This table collects TPSS results for the band gaps of 6 crystals of space group Fmm2. I performed the calculations with VASP. The structures used here had been relaxed beforehand with r2SCAN, a different method. I list the mean atomic mass for reference. It follows from the chemical formula rather than from the calculations.

```
crystal       band gap (eV)  mean atomic mass (u)
Al8SbAs4PN2           0.558                 43.52
W3Si4Ge2              0.000                 89.90
TaNb3N4               0.000                 64.46
HfSi2SnO8             3.764                 40.11
Al2Ga2SbAs2P          0.912                 62.00
Si2GeSn               0.000                 61.88
```

Across the table, the band gap and the mean atomic mass broadly move in opposite directions. An exception: Al2Ga2SbAs2P has a larger band gap than Al8SbAs4PN2 (0.912 eV against 0.558 eV), yet its mean atomic mass of 62.00 u is higher than the 43.52 u of Al8SbAs4PN2.